# Crystals of space group R32 that contain nitrogen: density and lattice parameter a

Using GPAW at the LDA level, we obtain the density and lattice parameter a for 6 crystals of space group R32 that contain nitrogen. The table below summarizes them. Unlike the other columns, the mean atomic mass requires no calculation, since the formula determines it.

| crystal | mean atomic mass (u) | density (g/cm³) | a (Å) |
|---|---|---|---|
| TaW2N3 | 98.4 | 16.32 | 4.944 |
| VW2N3 | 76.8 | 13.70 | 4.834 |
| TaNb2N3 | 68.1 | 10.89 | 5.038 |
| TaV2N3 | 54.1 | 9.99 | 4.813 |
| B3AsN2 | 22.6 | 2.95 | 4.380 |
| B3PN2 | 15.2 | 2.11 | 4.397 |

The table shows a general tendency for the lattice parameter a to rise as the mean atomic mass rises. TaW2N3 and TaNb2N3 depart from the trend. With a mean atomic mass of 98.4 u, TaW2N3 exceeds TaNb2N3 (68.1 u), yet the lattice parameter a of TaW2N3, 4.944 Å, is smaller than that of TaNb2N3, 5.038 Å. A mean lattice parameter a of 4.932 Å characterizes the 3 crystals that contain tantalum, compared with 4.537 Å for the others.